### Calculated effective electron mass and effective hole mass of crystals that contain phosphorus

We calculated the effective electron mass and effective hole mass of 11 crystals that contain phosphorus using PBEsol as implemented in Quantum ESPRESSO. The table below collects the values. Unlike the other columns, the mean atomic mass required no calculation beyond the formula. Whether every one of these crystals could be made was not something the calculations could answer. Some were known only on paper.

| crystal | structure | electron mass (mₑ) | hole mass (mₑ) | mean atomic mass (u) |
|---|---|---|---|---|
| AlGa3In8P12 | P1 | 0.08 | 0.159 | 64 |
| AlGaIn4P6 | Cm | 0.09 | 0.174 | 62 |
| Ga6PN5 | Cm | 0.19 | 0.433 | 43 |
| GaBP2 | R3m | 0.31 | 0.260 | 36 |
| Al5B2P7 | Imm2 | 0.34 | 0.324 | 27 |
| InB4Sb4P | I-4 | 0.35 | 0.236 | 68 |
| Ca12As3PN4 | Pm | 0.36 | 0.293 | 40 |
| LiHgPO4 | Pnma | 0.42 | 1.696 | 43 |
| Li3P | Fm-3m | 0.45 | 0.408 | 13 |
| Li6PIO5 | F-43m | 0.51 | 3.053 | 22 |
| ScAl4Ga2InP8 | Pm | 0.60 | 0.382 | 41 |

The largest effective electron mass belonged to ScAl4Ga2InP8 (0.60 mₑ), the smallest to AlGa3In8P12 (0.08 mₑ). Crystals with a larger effective hole mass mostly had a larger effective electron mass as well. A counterexample came from Ga6PN5 and Ca12As3PN4: with 0.433 mₑ the effective hole mass of Ga6PN5 was larger than the 0.293 mₑ of Ca12As3PN4, but its effective electron mass of 0.19 mₑ was smaller than 0.36 mₑ. The mean effective electron mass was 0.46 mₑ for the 3 crystals that contain lithium and 0.29 mₑ for the remainder.